# Films that contain sulfur and their electron affinity, ionisation energy, surface energy and minimum direct gap

Below you'll find the electron affinity, ionisation energy, surface energy and minimum direct gap of 10 films that contain sulfur. Everything was calculated in GPAW at the LDA level.

| crystal | crystal structure | film | electron affinity (eV) | ionisation energy (eV) | surface energy (J/m²) | minimum direct gap (eV) |
|---|---|---|---|---|---|---|
| K2S(111) | antifluorite | 16.6 Å | 1.309 | 3.502 | 0.23 | 2.3 |
| Cd2TeS(11-20) | P3m1 | 8.6 Å | 4.268 | 5.745 | 0.30 | 1.5 |
| PbS(001) | rock salt | 14.6 Å | 3.886 | 4.423 | 0.34 | 0.5 |
| Pb2SeS(11-20) | R3m | 4.2 Å | 3.489 | 5.006 | 0.34 | 1.7 |
| SrS(001) | rock salt | 8.9 Å | 2.414 | 4.720 | 0.51 | 2.3 |
| Zn2SeS(11-20) | P3m1 | 9.6 Å | 3.843 | 6.022 | 0.54 | 2.2 |
| K2PtS2(010) | Immm | 13.7 Å | 3.705 | 4.243 | 0.58 | 1.1 |
| BaS(110) | rock salt | 13.3 Å | 2.397 | 4.024 | 0.80 | 1.8 |
| Ag3AuS2(0001) | R32 | 8.2 Å | 5.198 | 6.223 | 0.89 | 1.1 |
| BeGaAgS3(100) | P-1 | 14.6 Å | 5.548 | 6.438 | 1.01 | 0.9 |

The electron affinity of PbS(001) is 3.886 eV, that of Zn2SeS(11-20) is 3.843 eV, so hardly any difference. Their minimum direct gap, though, is 0.5 eV versus 2.2 eV. Crystals with a larger electron affinity mostly have a smaller minimum direct gap. Zn2SeS(11-20) and Pb2SeS(11-20) don't follow the trend. The electron affinity of Zn2SeS(11-20) is 3.843 eV, that of Pb2SeS(11-20) 3.489 eV, yet Zn2SeS(11-20) has the larger minimum direct gap: 2.2 eV against 1.7 eV.